Calculated values of mean nearest-neighbour distance and band gap for 9 crystals that contain zinc follow. Method: PBEsol. Program: unnamed code.

```
crystal             structure  mean nearest-neighbour distance (Å)  band gap (eV)
Li6ZnAg                  R-3m                               2.7477            0.0
Mg3ZnSi2                Pn-3m                               2.6870            0.0
ZnS                 rock salt                               2.5091            0.0
Zn3Hg3Se2S4                P1                               2.3946            0.2
Zn2SeS                 Pmn2_1                               2.3473            1.5
ZnAgF3       cubic perovskite                               2.1587            1.3
ZnCu3O4                  Pmmm                               2.0768            0.0
ZnN               zinc blende                               1.9524            0.0
ZnGa3N4                 P-43m                               1.9463            0.0
```

The largest mean nearest-neighbour distance belongs to Li6ZnAg, at 2.7477 Å. The smallest mean nearest-neighbour distance belongs to ZnGa3N4, at 1.9463 Å. Across these crystals, the band gap does not follow the mean nearest-neighbour distance in any clear way.